# Computed densities of states near the Fermi level for a set of crystals of the NiAs type

Listed here are 11 crystals of the NiAs type together with their densities of states near the Fermi level, as calculated in Elk at the PBE level. The geometries come from an earlier relaxation with PBEsol. The mean atomic mass column is derived from the formula, not from the calculations.

\begin{tabular}{lrr}
\hline
crystal & DOS within 0.2 eV of the Fermi level (states/eV per atom) & mean atomic mass (u) \\
\hline
NbC & 0.47 & 52.46 \\
NbAs & 0.38 & 83.91 \\
NbP & 0.41 & 61.94 \\
ZrN & 0.37 & 52.62 \\
GaAs & 0.42 & 72.32 \\
TaN & 0.26 & 97.48 \\
CrN & 0.71 & 33.00 \\
InBi & 0.59 & 161.90 \\
MnTe & 1.13 & 91.27 \\
NiSe & 0.63 & 68.83 \\
SiGe & 0.37 & 50.36 \\
\hline
\end{tabular}

In terms of density of states near the Fermi level, MnTe comes top with 1.13 states/eV per atom and TaN bottom with 0.26 states/eV per atom. No clear trend links the density of states near the Fermi level to the mean atomic mass among these crystals.